### Table of mean nearest-neighbour distance and band gap for sheets that contain sulfur

The 10 sheets that contain sulfur in the table below were calculated with WC in SIESTA 5.4.2, and for each we give the mean nearest-neighbour distance and band gap.

| crystal | mean nearest-neighbour distance (Å) | band gap (eV) |
|---|---|---|
| Ga8TeSe3S4 | 2.404 | 2.1 |
| Mo2Se3S | 2.470 | 1.6 |
| PtSeS | 2.446 | 1.5 |
| GaTlSeS | 2.556 | 1.4 |
| ZrHf2Se3S3 | 2.575 | 0.8 |
| ZrSeS | 2.598 | 0.6 |
| Nb2WMoS8 | 2.423 | 0.0 |
| VS2 | 2.353 | 0.0 |
| TaMoSe2S2 | 2.481 | 0.0 |
| ZrNbWS6 | 2.459 | 0.0 |

Of the crystals listed, 7 contain selenium. Their band gap averages 1.1 eV, against 0.0 eV for the remaining ones. In this table, the mean nearest-neighbour distance shows no clear dependence on the band gap.